**Elastic constant C11, mean nearest-neighbour distance and bulk modulus of crystals of space group R-3m that contain antimony**

Below are elastic constant C11, mean nearest-neighbour distance and bulk modulus of 7 crystals of space group R-3m that contain antimony. They come from PBEsol calculations run in VASP 6.6.1.

```
crystal  C11 (GPa)  mean nearest-neighbour distance (Å)  bulk modulus (GPa)
NaSbTe2         63                                3.100               31.19
LiSbTe2         72                                2.994               35.35
NaSbSe2         82                                2.904               39.55
GaAlSb2         90                                2.844               64.71
LiSbSe2         91                                2.798               43.44
Sb             101                                2.931               44.57
LiSbS2         106                                2.686               49.94
```

The elastic constant C11 and the bulk modulus tend to rise together. One exception involves Sb and GaAlSb2. Of the two, Sb has the higher elastic constant C11, 101 GPa to 90 GPa. Its bulk modulus, at 44.57 GPa, is lower than the 64.71 GPa of GaAlSb2. A similar elastic constant C11 does not mean a similar bulk modulus. GaAlSb2 and LiSbSe2 have 90 GPa and 91 GPa, but 64.71 GPa and 43.44 GPa.